# Table of Poisson's ratio and density of states at the Fermi level for crystals that contain oxygen

The following table collects the calculated Poisson's ratio and density of states at the Fermi level of 12 crystals that contain oxygen. The calculations were carried out in VASP at the PBEsol level.

```
crystal         structure  Poisson's ratio  DOS at the Fermi level (states/eV per atom)
CuO              wurtzite             0.44                                         1.14
FePbO2             P4/mmm             0.30                                         1.13
CuO             rock salt             0.41                                         0.71
BiO2             fluorite             0.35                                         0.70
RuPbO3   cubic perovskite             0.34                                         0.58
SrRuO3   cubic perovskite             0.31                                         0.57
BaRuO3   cubic perovskite             0.27                                         0.56
VO2              P4_2/mnm             0.29                                         0.48
SrNbO3   cubic perovskite             0.30                                         0.24
MoO3            ReO3 type             0.28                                         0.18
ReWO6              P4/mmm             0.28                                         0.17
Bi2TeO2            I4/mmm             0.29                                         0.04
```

The highest density of states at the Fermi level in the table belongs to CuO (wurtzite), with 1.14 states/eV per atom, and the lowest to Bi2TeO2, with 0.04 states/eV per atom. A higher density of states at the Fermi level goes, as a rule, with a higher Poisson's ratio. Of BaRuO3 and Bi2TeO2, it is BaRuO3 that has the higher density of states at the Fermi level (0.56 states/eV per atom, against 0.04 states/eV per atom for Bi2TeO2). Its Poisson's ratio, however, is lower: 0.27 against 0.29. A similar density of states at the Fermi level does not imply a similar Poisson's ratio. For CuO (wurtzite) and FePbO2 the density of states at the Fermi level is 1.14 states/eV per atom and 1.13 states/eV per atom, while the Poisson's ratio is 0.44 and 0.30.